## Computed static permittivity, refractive index, maximum zone-centre phonon frequency without LO shift and minimum optical phonon frequency of crystals that contain fluorine

For 10 crystals that contain fluorine, static permittivity, refractive index, maximum zone-centre phonon frequency without LO shift and minimum optical phonon frequency were calculated with PBE in VASP and are given in the table.

```
crystal                   static relative permittivity  long-wavelength refractive index  max. phonon at Γ, no LO shift (cm⁻¹)  min. optical phonon at Γ (cm⁻¹)
Sr2NF (R-3m)                                     25.51                               2.2                                 414.0                           101.93
CaZnF4 (P4/mmm)                                  17.54                               1.6                                 415.1                           -53.18
SnF2 (P4_12_12)                                  14.03                               1.8                                 407.6                            38.63
Li2HfF6 (P-31m)                                   9.52                               1.5                                 573.2                           162.06
LiHF2 (R-3m)                                      9.35                               1.4                                1632.9                           152.96
LiAgF2 (R-3m)                                     8.36                               2.0                                 459.6                            87.62
KMgF3 (cubic perovskite)                          6.92                               1.4                                 429.3                           143.87
RbKMg2F6 (Fm-3m)                                  6.88                               1.5                                 451.8                           110.45
CsBiF6 (R-3)                                      5.94                               1.5                                 510.9                            47.94
NaAsF6 (R-3)                                      3.72                               1.4                                 645.1                            53.15
```

- With a maximum zone-centre phonon frequency without LO shift of 459.6 cm⁻¹, LiAgF2 was close to RbKMg2F6 at 451.8 cm⁻¹. In refractive index, however, the two stood apart, at 2.0 and 1.5.
- In most pairs of crystals, the one with the higher maximum zone-centre phonon frequency without LO shift had the lower refractive index.
- The comparison of Li2HfF6 with KMgF3 ran the other way. With 573.2 cm⁻¹ against 429.3 cm⁻¹, Li2HfF6 had the higher maximum zone-centre phonon frequency without LO shift, yet its refractive index of 1.5 was higher than the 1.4 of KMgF3.

In the table of phonon frequencies, a negative entry marked an imaginary frequency, which showed that the structure was not stable in this form.